Volumes per atom for a set of crystals of space group R3m

Calculations with PBE, carried out in VASP, provide the volumes per atom of the 10 crystals of space group R3m listed in the table below. Whereas the other quantities were calculated, the mean atomic mass is fixed by the chemical formula.

```
crystal    volume per atom (Å³)  mean atomic mass (u)
CsI                       60.56                129.91
GaBi2Sb3S                 31.39                126.43
SbSe                      25.68                100.37
Ge2Se                     21.37                 74.74
BaGaSiCl                  25.62                 67.65
ZrNb2N3                   13.27                 53.18
Na2Ru                     19.32                 49.02
BaTiO3                    13.52                 46.64
TiMoSi6                   14.91                 39.04
SiP7                      16.23                 30.61
```

The largest volume per atom in the table belongs to CsI, at 60.56 Å³, while the smallest is that of ZrNb2N3, at 13.27 Å³. As a general tendency, rather than a rule, the crystals with a larger volume per atom are also those with a higher mean atomic mass. The tendency does not hold for SiP7 and ZrNb2N3. The volume per atom is 16.23 Å³ for SiP7 and 13.27 Å³ for ZrNb2N3, but the mean atomic mass of SiP7, 30.61 u, is lower than the 53.18 u of ZrNb2N3.